Calculated values of shear modulus and mean nearest-neighbour distance are given for 8 crystals of two elements. The calculations used vdW-DF3-opt1 in Quantum ESPRESSO 7.5.

| crystal | structure | shear modulus (GPa) | mean nearest-neighbour distance (Å) |
|---|---|---|---|
| LaS | rock salt | 42 | 2.913 |
| TaPd | R-3m | 72 | 2.837 |
| TiTe2 | P6_3/mmc | 13 | 2.781 |
| TiTe2 | CdI2 type | 24 | 2.757 |
| YS | rock salt | 47 | 2.741 |
| TaPd | P4/nmm | 64 | 2.694 |
| TaV2 | cubic Laves | 39 | 2.638 |
| GaCu7 | Fm-3m | 60 | 2.547 |

TaPd (R-3m) has the highest shear modulus (72 GPa), while TiTe2 (P6_3/mmc) has the lowest shear modulus (13 GPa). No clear link between the mean nearest-neighbour distance and the shear modulus appears in these data. The 3 crystals that contain tantalum have a mean shear modulus of 58 GPa, against 37 GPa for the others.